Density of states near the Fermi level and maximum atomic spin moment of crystals that contain bismuth

Below are density of states near the Fermi level and maximum atomic spin moment of 12 crystals that contain bismuth. None of the values is measured. They were computed in VASP with r2SCAN. Before these calculations, each structure was relaxed with PBEsol. The formula determines the mean atomic mass. No calculation was involved.

```
crystal        structure  DOS within 0.2 eV of the Fermi level (states/eV per atom)  mean atomic mass (u)  max. spin moment of an atom (μB)
AlRuBi2O6           C2/m                                                       0.19                 64.20                              0.79
ScTi2BiO6             R3                                                       0.41                 44.57                              0.84
LaRu2BiO6         P4/mmm                                                       0.55                 64.60                              0.87
PrBi2IO4          P4/mmm                                                       0.28                 93.72                              1.78
AlFeBi2O6           C2/m                                                       0.25                 59.68                              2.36
YGaFe3Bi           P-6m2                                                       0.45                 89.19                              2.62
SrCdFeBi          I4/mmm                                                       0.87                116.21                              2.69
FeBi2             I4/mcm                                                       0.64                157.93                              2.83
MnCrBiP             P3m1                                                       0.66                 86.72                              3.09
CrFeBi2            P-3m1                                                       0.69                131.45                              3.49
Ca2ScMnBi4         P-4m2                                                       0.46                127.00                              4.09
DyPtBi      half-Heusler                                                       2.51                188.85                              4.75
```

The maximum atomic spin moment and the mean atomic mass tend to rise together. Crystals with a larger maximum atomic spin moment mostly have a higher mean atomic mass. AlFeBi2O6 goes against this trend. Its maximum atomic spin moment is larger than that of LaRu2BiO6, 2.36 μB against 0.87 μB. Yet its mean atomic mass is lower, 59.68 u against 64.60 u. One more case is MnCrBiP against PrBi2IO4. For maximum atomic spin moment, MnCrBiP has 3.09 μB and PrBi2IO4 has 1.78 μB. For mean atomic mass, MnCrBiP has 86.72 u and PrBi2IO4 has 93.72 u. MnCrBiP thus combines the larger maximum atomic spin moment with the lower mean atomic mass.